**Table of in-plane Young's modulus, minimum direct gap and mean nearest-neighbour distance for single layers**

This table gives the in-plane Young's modulus, minimum direct gap and mean nearest-neighbour distance of 14 single layers. All values were calculated with LDA using SIESTA 5.4.2.

\begin{tabular}{lrrr}
\hline
crystal & in-plane Young's modulus (N/m) & minimum direct gap (eV) & mean nearest-neighbour distance (Å) \\
\hline
LiClO4 & 23.26 & 6.2 & 1.549 \\
ZnSnO2 & 36.48 & 3.3 & 2.037 \\
SnO2 & 125.45 & 3.2 & 2.107 \\
HgCl2 & 24.31 & 2.9 & 2.648 \\
CdSnO2 & 20.74 & 2.7 & 2.180 \\
GaInS2 & 68.59 & 2.3 & 2.424 \\
WSeS & 138.08 & 1.9 & 2.444 \\
ZnSnBr6 & 23.43 & 1.8 & 2.593 \\
SnS2 & 72.73 & 1.7 & 2.574 \\
SnBrN & 118.91 & 1.4 & 2.332 \\
ZnGeBr6 & 25.99 & 1.3 & 2.512 \\
SnSe2 & 63.77 & 1.1 & 2.716 \\
Tl2O & 33.36 & 0.7 & 2.500 \\
HgSnSe2 & 24.84 & 0.5 & 2.677 \\
\hline
\end{tabular}

I could not identify a clear trend linking the minimum direct gaps to the in-plane Young's moduli in this set.